### Mean nearest-neighbour distance and density of crystals of space group Pmn2_1

For 17 crystals of space group Pmn2_1, I ran PET-OMat-S calculations in UPET and collected the mean nearest-neighbour distance and density in the table below. The mean atomic mass follows from the formula alone and was not computed.

| crystal | mean nearest-neighbour distance (Å) | mean atomic mass (u) | density (g/cm³) |
|---|---|---|---|
| Pt2SiGe | 2.4819 | 123 | 12.7 |
| PtIrSiGe | 2.4645 | 122 | 13.0 |
| Co2NiCuPt2 | 2.5722 | 105 | 13.6 |
| NiPtGe2 | 2.4565 | 100 | 10.7 |
| NiAg2Sn | 2.7885 | 98 | 9.6 |
| PdIrSi2 | 2.4163 | 89 | 10.0 |
| PdRuGe2 | 2.4921 | 88 | 9.3 |
| Cd2SeS | 2.5995 | 84 | 5.0 |
| Rh2SiGe | 2.4548 | 77 | 8.6 |
| VWN2 | 1.9526 | 66 | 9.5 |
| GaInP2 | 2.4252 | 62 | 4.4 |
| NbMnSi2 | 2.4355 | 51 | 6.2 |
| TaNbO5 | 1.8974 | 51 | 5.8 |
| FeNiSi2 | 2.2887 | 43 | 6.0 |
| MnCrSi2 | 2.3235 | 41 | 5.7 |
| TiV2WO10 | 1.7790 | 35 | 3.6 |
| ScNbO4 | 1.9915 | 34 | 4.7 |

The extremes of the mean nearest-neighbour distance are NiAg2Sn at 2.7885 Å and TiV2WO10 at 1.7790 Å. There is a tendency for the mean atomic mass to be higher where the mean nearest-neighbour distance is larger. An exception to this is NiAg2Sn compared with Pt2SiGe. Its mean nearest-neighbour distance is larger (2.7885 Å against 2.4819 Å), and still its mean atomic mass (98 u) is lower than that of Pt2SiGe (123 u). The comparison of Cd2SeS with PtIrSiGe likewise goes against the trend. The mean nearest-neighbour distance of Cd2SeS is larger (2.5995 Å vs. 2.4645 Å), yet the mean atomic mass of Cd2SeS is lower (84 u vs. 122 u).